### Computed values of minimum direct gaps for crystals of space group P3m1 that contain selenium

I used Quantum ESPRESSO 7.5 with rVV10 to calculate the minimum direct gaps of 6 crystals of space group P3m1 that contain selenium. The table collects the results. The crystal structures come from an earlier relaxation with rev-vdW-DF2. Unlike the other columns, the mean atomic mass comes from the formula, not from the calculations.

```
crystal	minimum direct gap (eV)	mean atomic mass (u)
Mo4Te7Se	0.62	113.00
Sn3Se5S	0.72	87.01
Ge2BiSbSe5	0.18	96.76
W2Mo2Te5Se3	0.76	119.54
W2Mo2Te7Se	0.67	127.65
W4Te7Se	0.63	142.29
```

The minimum direct gap ranges from 0.18 eV for Ge2BiSbSe5 to 0.76 eV for W2Mo2Te5Se3. Sorting the crystals by minimum direct gap does not bring their mean atomic mass into any recognisable order.